Comparing mean nearest-neighbour distance and surface energy across films with (100) faces

This table gives calculated mean nearest-neighbour distance and surface energy for 14 films with (100) faces. All values come from PET-OMAD-S calculations that we run in UPET 0.3.1.

| crystal | crystal structure | film | mean nearest-neighbour distance (Å) | surface energy (J/m²) |
|---|---|---|---|---|
| Al2GaInN4(100) | I-4 | 9.0 Å | 1.867 | 2.49 |
| Cd3Hg2Se5(100) | I-4m2 | 8.7 Å | 2.588 | 0.26 |
| YSc4N5(100) | C2/m | 4.7 Å | 2.030 | 3.19 |
| Te(100) | Cmmm | 4.5 Å | 2.861 | 0.50 |
| TiAg(100) | P4/nmm | 4.3 Å | 2.665 | 1.86 |
| WMoSi2Ge2(100) | Cmmm | 9.3 Å | 2.564 | 1.87 |
| Ga2InAs3(100) | I-4m2 | 10.4 Å | 2.481 | 0.59 |
| TiTaSi4(100) | Amm2 | 3.5 Å | 2.481 | 2.16 |
| Al2Cu(100) | I4/mcm | 11.9 Å | 2.489 | 1.47 |
| Al3B2P5(100) | Imm2 | 7.2 Å | 2.098 | 1.04 |
| Pd2SiGe(100) | Pmn2_1 | 5.2 Å | 2.410 | 1.36 |
| ScAuGe(100) | P4/nmm | 11.9 Å | 2.693 | 0.90 |
| Zr2HfTi3N6(100) | C2/m | 4.7 Å | 2.086 | 2.84 |
| CsZr2As2(100) | I4/mmm | 9.1 Å | 2.845 | 0.96 |

Most crystals follow one pattern here: the higher the surface energy, the smaller the mean nearest-neighbour distance. Compared with Ga2InAs3(100), TiAg(100) goes against the trend. It has a higher surface energy, 1.86 J/m² instead of 0.59 J/m², and still its mean nearest-neighbour distance of 2.665 Å is larger than the 2.481 Å of Ga2InAs3(100). WMoSi2Ge2(100) and Al3B2P5(100) also break the trend. The surface energy of WMoSi2Ge2(100) is higher (1.87 J/m² versus 1.04 J/m²), yet WMoSi2Ge2(100) has a larger mean nearest-neighbour distance, 2.564 Å against 2.098 Å. Taking the 3 crystals that contain nitrogen as one group, we obtain a mean surface energy of 2.84 J/m². The other crystals give 1.18 J/m².